Calculated with PBEsol in VASP, the volume per atom, formation energy and band gap of 16 crystals of space group Cm are summarized in the following table. Unlike the other columns, the mean atomic mass is obtained from the formula rather than from the calculations.

| crystal | volume per atom (Å³) | mean atomic mass (u) | formation energy (eV/atom) | band gap (eV) |
|---|---|---|---|---|
| SiGe5C4 | 13.17 | 43.93 | 0.3697 | 0.00 |
| Si5Sn2C3 | 15.96 | 41.39 | 0.3284 | 0.00 |
| Si3Sn2C | 19.25 | 55.61 | 0.2923 | 0.00 |
| YAl2Ga2InSb6 | 31.58 | 93.97 | −0.1161 | 0.29 |
| Ge3Sn2Te3Se2 | 26.62 | 99.61 | −0.2026 | 0.00 |
| Ga4SbAsP2 | 22.70 | 67.19 | −0.2602 | 0.22 |
| ZnCd9Hg2S12 | 24.40 | 77.62 | −0.5565 | 0.80 |
| Hf2TiVSi8 | 14.65 | 56.71 | −0.5618 | 0.00 |
| LiCu2Ag2Cl5 | 20.93 | 52.70 | −0.6806 | 0.85 |
| Ga3AlN4 | 11.14 | 36.52 | −0.8458 | 2.39 |
| ZrHfSN2 | 13.78 | 65.96 | −1.7592 | 0.87 |
| HfTiN2O | 10.69 | 54.07 | −2.1353 | 1.47 |
| Ta2NbWO6 | 11.19 | 73.46 | −2.1563 | 0.00 |
| BaSr3Sn2O8 | 15.20 | 54.69 | −2.4953 | 2.82 |
| Zr3Hf3N4O6 | 13.88 | 60.07 | −2.8175 | 2.71 |
| Sc2TaNbO8 | 13.62 | 40.98 | −3.2249 | 3.32 |

Crystals with a larger band gap tend to have a lower formation energy. For ZnCd9Hg2S12 and Ta2NbWO6, the trend does not hold: the band gap is 0.80 eV for ZnCd9Hg2S12 and 0.00 eV for Ta2NbWO6, whereas the formation energy is −0.5565 eV/atom and −2.1563 eV/atom, respectively, so the formation energy of ZnCd9Hg2S12 is higher.